# Calculated volume per atom, formation energy, density and density of states near the Fermi level of crystals of space group P2/m

Listed below are the volume per atom, formation energy, density and density of states near the Fermi level of 12 crystals of space group P2/m, as calculated with LDA in CP2K.

```
crystal    volume per atom (Å³)  formation energy (eV/atom)  density (g/cm³)  DOS within 0.2 eV of the Fermi level (states/eV per atom)
GePb3                    26.550                        0.13             10.9                                                       0.53
Fe5Co2Ni3                10.523                        0.00              9.0                                                       0.88
NiSbTe4                  25.972                       -0.05              7.4                                                       0.59
InSbTe3                  30.356                       -0.20              6.8                                                       0.31
Al3Co2Ag                 12.651                       -0.28              6.7                                                       0.53
ZrTiTe4                  26.985                       -0.84              6.7                                                       0.36
MoSnSe4                  22.190                       -0.31              6.6                                                       0.53
Al3Ni2Ag                 12.822                       -0.39              6.6                                                       0.30
ZrSnSe4                  24.446                       -0.79              6.0                                                       0.25
TiSnSe4                  22.739                       -0.68              5.9                                                       0.30
Al4Te3Se3                23.963                       -0.58              5.0                                                       0.18
VSnS4                    18.654                       -0.70              4.4                                                       0.46
```

Values of the formation energy range from -0.84 eV/atom for ZrTiTe4 to 0.13 eV/atom for GePb3. In most cases, the formation energy is higher where the density is higher. One deviation is seen for ZrTiTe4 compared with Al4Te3Se3: the density is higher for ZrTiTe4 (6.7 g/cm³) than for Al4Te3Se3 (5.0 g/cm³), whereas the formation energy of ZrTiTe4 (-0.84 eV/atom) is lower than that of Al4Te3Se3 (-0.58 eV/atom). The 4 crystals that contain tin have a mean formation energy of -0.62 eV/atom, compared with -0.28 eV/atom for the remaining crystals. For ZrTiTe4 and MoSnSe4, the density is almost identical (6.7 g/cm³ against 6.6 g/cm³), whereas the formation energy differs clearly (-0.84 eV/atom against -0.31 eV/atom).